# Crystals of space group P-62m that contain silicon: lattice parameter a, formation energy and density

The table lists the lattice parameter a, formation energy and density of 9 crystals of space group P-62m that contain silicon, calculated with MACE-MPA-0 in MACE. Mean atomic masses were computed from the formula of each crystal and are not results of the calculations.

```
crystal      a (Å)  formation energy (eV/atom)  mean atomic mass (u)  density (g/cm³)
Ti3Co3Si2Sn  6.109                     -0.6265                    55            6.438
NiPdSi       6.103                     -0.6218                    64            8.404
Ti3Co3Si2Ge  6.086                     -0.7251                    50            6.241
PdPtSi       6.454                     -0.7058                   110           12.377
NiPtSi       6.460                     -0.5560                    94           11.742
TiPdSi       6.442                     -0.8015                    61            6.797
HfRhSi       6.562                     -1.0467                   103           10.777
Ti3Co3Si2Pb  6.317                     -0.4765                    65            7.273
HfReSi       6.941                     -0.7830                   131           13.707
```

Crystals with a larger lattice parameter a tend to have a higher mean atomic mass, although not without exception. Although the lattice parameter a of Ti3Co3Si2Sn (6.109 Å) is larger than that of NiPdSi (6.103 Å), the mean atomic mass of Ti3Co3Si2Sn (55 u) is lower than that of NiPdSi (64 u). The mean lattice parameter a is 6.171 Å over the 3 entries that contain cobalt and 6.494 Å over all other entries.